For 13 films that contain yttrium, the minimum direct gap, surface energy and ionisation energy were calculated with PBE in Quantum ESPRESSO. The results follow.

```
crystal          crystal structure    film  minimum direct gap (eV)  surface energy (J/m²)  ionisation energy (eV)
YScN2(010)                    C2/m   8.3 Å                     0.34                    2.3                   2.952
YAl3N4(100)                   C2/m  14.8 Å                     1.19                    1.9                   3.679
Y2ScAlN4(11-20)               R-3m   6.6 Å                     1.30                    1.7                   3.290
Y2SO2(11-20)                 P-3m1   3.8 Å                     2.73                    1.0                   4.997
Y2Sc3N5(010)                  Immm   9.4 Å                     0.21                    1.0                   3.314
YNbO4(110)                    C2/c   9.6 Å                     3.68                    1.0                   5.439
La2LuYO6(010)                   Cm   7.6 Å                     2.82                    1.0                   4.175
YSc2InN4(100)                I-4m2   4.7 Å                     0.89                    0.8                   3.576
YScInN3(010)                  Imm2   4.7 Å                     1.53                    0.8                   3.845
YTeF(100)                   P4/nmm  10.1 Å                     0.95                    0.6                   4.366
YAgF4(11-20)                  R-3m   7.9 Å                     2.76                    0.4                   6.184
YF3(010)                      Pnma   3.5 Å                     6.85                    0.4                   9.145
KYF4(11-20)                   R-3m   6.0 Å                     6.24                    0.3                   8.213
```

Crystals with a higher ionisation energy tend to have a lower surface energy. An exception is Y2SO2(11-20). With a higher ionisation energy than YSc2InN4(100) (4.997 eV and 3.576 eV), it has the higher surface energy (1.0 J/m² and 0.8 J/m²). The same holds for YNbO4(110) relative to YScInN3(010). At 5.439 eV, its ionisation energy is higher than the 3.845 eV of YScInN3(010), yet its surface energy, 1.0 J/m², is higher than the 0.8 J/m² of YScInN3(010). For the 4 entries that contain fluorine, the mean surface energy comes to 0.4 J/m². For the rest it is 1.3 J/m².